# Calculated density, density of states near the Fermi level and mean nearest-neighbour distance for crystals that contain zinc

The table below lists the density, density of states near the Fermi level and mean nearest-neighbour distance of 6 crystals that contain zinc, which I calculated with PBE in VASP. The mean atomic mass column comes straight from the formula, not from the calculations.

```
crystal             density (g/cm³)  mean atomic mass (u)  DOS within 0.2 eV of the Fermi level (states/eV per atom)  mean nearest-neighbour distance (Å)
Sr2ZnBi2 (Ibam)                 6.4                   132                                                        0.1                               3.0337
ZnSn3O4 (Pm-3m)                 6.6                    61                                                        0.2                               2.4868
ZnSiBi2 (R3m)                   6.6                   128                                                        0.3                               2.7164
BaNaZn2Ge2 (P-6m2)              5.0                    73                                                        0.5                               2.8169
Zr4ZnGeC2 (P-6m2)               6.5                    66                                                        0.6                               2.4684
BaZn2 (Imma)                    5.2                    89                                                        0.7                               2.8907
```

As a rule in this table, a larger mean nearest-neighbour distance goes together with a higher mean atomic mass. An exception is ZnSn3O4: its mean nearest-neighbour distance is larger than that of Zr4ZnGeC2 (2.4868 Å against 2.4684 Å), yet its mean atomic mass is lower (61 u against 66 u).